Below are density and mean nearest-neighbour distance for 15 crystals that contain magnesium. The values come from PET-MAD-S 1.6 calculations run in UPET 0.3.1. The mean atomic mass is not a calculated result. It follows from the formula.

| crystal | structure | density (g/cm³) | mean nearest-neighbour distance (Å) | mean atomic mass (u) |
|---|---|---|---|---|
| MgHgSe2 | R-3m | 7.051 | 2.7950 | 95.7 |
| MgCd3O4 | Amm2 | 5.625 | 2.0712 | 53.2 |
| Mg3Ru2 | P4_132 | 5.584 | 2.6921 | 55.0 |
| Mg2Zn3Te5 | Imm2 | 4.808 | 2.6771 | 88.3 |
| Mg2ZnCdO4 | Pm | 4.700 | 1.9912 | 36.3 |
| Mg2Cd2Te3Se | Amm2 | 4.680 | 2.7180 | 91.9 |
| MgCuSe2 | Pmn2_1 | 4.392 | 2.4258 | 61.4 |
| MgSeO4 | Cmcm | 3.826 | 1.7043 | 27.9 |
| MgZn2SeS2 | I-4m2 | 3.816 | 2.3870 | 49.7 |
| MgSiAs2 | I-42d | 3.579 | 2.4267 | 50.6 |
| MgCuPCl | I-4m2 | 3.513 | 2.4712 | 38.6 |
| Mg2ZnS3 | P-3m1 | 3.380 | 2.5727 | 35.0 |
| MgCuH3F | Amm2 | 3.194 | 1.7656 | 18.3 |
| MgSiO3 | R-3c | 3.183 | 1.6826 | 20.1 |
| Mg2PBr | R3m | 2.421 | 2.4851 | 39.9 |

Of all entries, MgHgSe2 shows the largest mean nearest-neighbour distance (2.7950 Å) and MgSiO3 the smallest (1.6826 Å). As a rule, where the mean nearest-neighbour distance is larger, the mean atomic mass is higher too.

Mg2ZnS3 and MgCd3O4 go against this. Mg2ZnS3 has the larger mean nearest-neighbour distance (2.5727 Å against 2.0712 Å), yet its mean atomic mass is lower: 35.0 u against 53.2 u. Mg3Ru2 and Mg2Zn3Te5 have nearly the same mean nearest-neighbour distance, 2.6921 Å and 2.6771 Å. Their mean atomic mass differs clearly: 55.0 u against 88.3 u.